Each row of the table below is one of 10 films with (110) faces. The columns give the density of states near the Fermi level, surface energy and mean nearest-neighbour distance, which we calculated with PBE in the unnamed plane-wave code.

| crystal | crystal structure | film | DOS within 0.2 eV of the Fermi level (states/eV per atom) | surface energy (J/m²) | mean nearest-neighbour distance (Å) |
|---|---|---|---|---|---|
| NbN(110) | zinc blende | 8.4 Å | 0.63 | 0.994 | 1.9818 |
| Nb4V2C3(110) | C2/m | 9.0 Å | 0.72 | 2.991 | 2.0750 |
| WMoN(110) | P2/m | 9.9 Å | 0.59 | 2.264 | 2.1069 |
| Ni2Si(110) | antifluorite | 13.2 Å | 0.57 | 1.562 | 2.2813 |
| CoMo2S4(110) | C2/m | 9.2 Å | 0.62 | 0.835 | 2.3001 |
| NaCr2S4(110) | P2/m | 6.0 Å | 0.40 | 0.401 | 2.3357 |
| FeCo(110) | CsCl type | 8.0 Å | 0.68 | 2.318 | 2.4175 |
| ZrTiSi2Ge2(110) | F222 | 11.0 Å | 0.50 | 1.738 | 2.6105 |
| Mo(110) | bcc | 15.6 Å | 0.79 | 2.887 | 2.6866 |
| Sn(110) | fcc | 6.8 Å | 0.43 | 0.215 | 3.0725 |

The highest density of states near the Fermi level in the table belonged to Mo(110), with 0.79 states/eV per atom, and the lowest to NaCr2S4(110), with 0.40 states/eV per atom. When we sorted the crystals by surface energy, the density of states near the Fermi level mostly rose along with it: where the surface energy was higher, the density of states near the Fermi level was usually higher too. Not all crystals followed this. Compared with CoMo2S4(110), ZrTiSi2Ge2(110) had a higher surface energy, 1.738 J/m² against 0.835 J/m², and still a lower density of states near the Fermi level, 0.50 states/eV per atom against 0.62 states/eV per atom.